**Calculated elastic constant C12, elastic constant C11, maximum zone-centre phonon frequency without LO shift and elastic constant C13 for crystals of space group R-3m that contain phosphorus**

Using PET-OMat-S in UPET 0.3.1, we calculated the elastic constant C12, elastic constant C11, maximum zone-centre phonon frequency without LO shift and elastic constant C13 of 9 crystals of space group R-3m that contain phosphorus, which the table below summarizes.

| crystal | C12 (GPa) | C11 (GPa) | max. phonon at Γ, no LO shift (cm⁻¹) | C13 (GPa) |
|---|---|---|---|---|
| Cs4PBr | 5.86 | 13 | 172.93 | 4.8 |
| Ba2PBr | 14.93 | 50 | 209.62 | 15.3 |
| Al2PCl | 34.04 | 76 | 288.70 | 35.7 |
| CuPTe2 | 49.65 | 112 | 260.72 | 53.3 |
| VAgP2 | 94.65 | 129 | 376.22 | 53.6 |
| NbAgP2 | 87.64 | 143 | 328.29 | 59.6 |
| Al2PN | 116.48 | 189 | 473.42 | 109.6 |
| Al5P2N3 | 136.77 | 239 | 600.91 | 90.0 |
| Zr2PN | 109.56 | 297 | 437.44 | 117.5 |

The maximum zone-centre phonon frequency without LO shift mostly increases together with the elastic constant C12. Compared with Al2PCl, CuPTe2 has a higher elastic constant C12 (49.65 GPa against 34.04 GPa) but a lower maximum zone-centre phonon frequency without LO shift (260.72 cm⁻¹ against 288.70 cm⁻¹), contrary to the trend. The 3 crystals that contain nitrogen have a mean maximum zone-centre phonon frequency without LO shift of 503.92 cm⁻¹, compared with 272.75 cm⁻¹ for the others. The highest maximum zone-centre phonon frequency without LO shift in the set belongs to Al5P2N3, at 600.91 cm⁻¹, while Cs4PBr has the lowest maximum zone-centre phonon frequency without LO shift, at 172.93 cm⁻¹.